Maximum shift of a host atom and defect formation energy of tin vacancies

What follows is a table of 12 tin vacancies together with their maximum shift of a host atom and defect formation energy, each value calculated with r2SCAN in the unnamed code.

```
crystal     crystal structure                                      defect  max. shift of a host atom (Å)  defect formation energy (eV)
Pd9Sn2Bi               P4/mmm                Sn vacancy, cell of 23 atoms                           0.10                         3.090
Ba2ZrSnO6               Fm-3m                Sn vacancy, cell of 39 atoms                           0.10                        12.012
CuAu5Sn6                  R-3                Sn vacancy, cell of 23 atoms                           0.11                         1.090
Mg2SnS3                  Immm                Sn vacancy, cell of 29 atoms                           0.19                        -0.307
SnC                       R3m  Sn vacancy (site 2 of 4), cell of 31 atoms                           0.23                         3.715
Ba3ZrSn2O9              P-3m1                Sn vacancy, cell of 44 atoms                           0.27                        12.100
CdSnO3                    R32                Sn vacancy, cell of 29 atoms                           0.30                        11.118
GeSnSb2Te5                 Cm                Sn vacancy, cell of 35 atoms                           0.44                         1.154
Si2Ge3Sn                 P3m1                Sn vacancy, cell of 23 atoms                           0.49                         2.227
SiGe2Sn                Pmn2_1                Sn vacancy, cell of 31 atoms                           0.56                         2.821
SrSnS3                   Pnma                Sn vacancy, cell of 39 atoms                           1.09                         3.781
SnTe2                   Fd-3m                Sn vacancy, cell of 23 atoms                           1.39                         1.562
```

Looking at the defect formation energy column, the Sn vacancy in Ba3ZrSn2O9 stands at the top with 12.100 eV, whereas the Sn vacancy in Mg2SnS3, at -0.307 eV, has the lowest defect formation energy of the table. Sorting the table by maximum shift of a host atom does not bring the defect formation energy into any recognisable order. The workflow considers neutral defects only, with energies for atoms taken from or given to the pure elements.